**Summary of lattice parameter b, volume per atom and density in crystals of space group P1 that contain selenium**

The table lists lattice parameter b, volume per atom and density for 11 crystals of space group P1 that contain selenium, calculated with HSE06 in VASP 6.6.1.

\begin{tabular}{lrrr}
\hline
crystal & b (Å) & volume per atom (Å³) & density (g/cm³) \\
\hline
Ga2TeSe2 & 6.9410 & 27.8 & 5.085 \\
Ga4Te5Se & 7.2219 & 31.2 & 5.304 \\
BeCu2GeTeSe3 & 5.6691 & 21.7 & 5.491 \\
HfTi3Se8 & 6.2249 & 20.7 & 6.379 \\
Hf3TiSe8 & 6.3671 & 22.0 & 7.659 \\
Al2TeSe2 & 6.9313 & 27.8 & 4.054 \\
Pt8SeS7 & 6.4831 & 17.3 & 11.162 \\
Al3GaTe2Se2S2 & 7.2147 & 27.4 & 3.810 \\
BeCu2GeTe3Se & 5.8645 & 24.3 & 5.726 \\
ZnCuAgSnSe4 & 7.0999 & 25.0 & 5.579 \\
AlGa3Te2Se2S2 & 7.2240 & 27.6 & 4.285 \\
\hline
\end{tabular}

Where the density is higher, the volume per atom is usually smaller. An exception: Ga4Te5Se has the higher density (5.304 g/cm³ against 3.810 g/cm³ for Al3GaTe2Se2S2) but a larger volume per atom (31.2 Å³ against 27.4 Å³). Despite a larger volume per atom, Ga4Te5Se is denser than Al3GaTe2Se2S2, since its mean atomic mass is 99.6 u compared with 62.8 u for Al3GaTe2Se2S2.